Below are PBE values of bulk modulus and lattice parameter c for 9 crystals of space group Cmmm that contain oxygen, obtained with CP2K.

<table>
<tr><th>crystal</th><th>bulk modulus (GPa)</th><th>c (Å)</th></tr>
<tr><td>W2MoO9</td><td>171</td><td>3.82</td></tr>
<tr><td>NbBiO4</td><td>148</td><td>3.27</td></tr>
<tr><td>HfSnO4</td><td>179</td><td>3.24</td></tr>
<tr><td>YTaO4</td><td>176</td><td>3.23</td></tr>
<tr><td>HfNbO4</td><td>222</td><td>3.12</td></tr>
<tr><td>ZrGeO4</td><td>194</td><td>3.11</td></tr>
<tr><td>SiGeO4</td><td>227</td><td>2.81</td></tr>
<tr><td>TiSiO4</td><td>235</td><td>2.81</td></tr>
<tr><td>MoSiO4</td><td>270</td><td>2.72</td></tr>
</table>

Among these crystals, MoSiO4 shows the highest bulk modulus and NbBiO4 the lowest, with 270 GPa and 148 GPa. Crystals with a higher bulk modulus mostly have a smaller lattice parameter c. An exception is W2MoO9: its bulk modulus is higher than that of NbBiO4 (171 GPa against 148 GPa), yet its lattice parameter c is larger (3.82 Å against 3.27 Å). Averaged over the 3 crystals that contain silicon, the bulk modulus is 244 GPa. The remaining crystals average 182 GPa.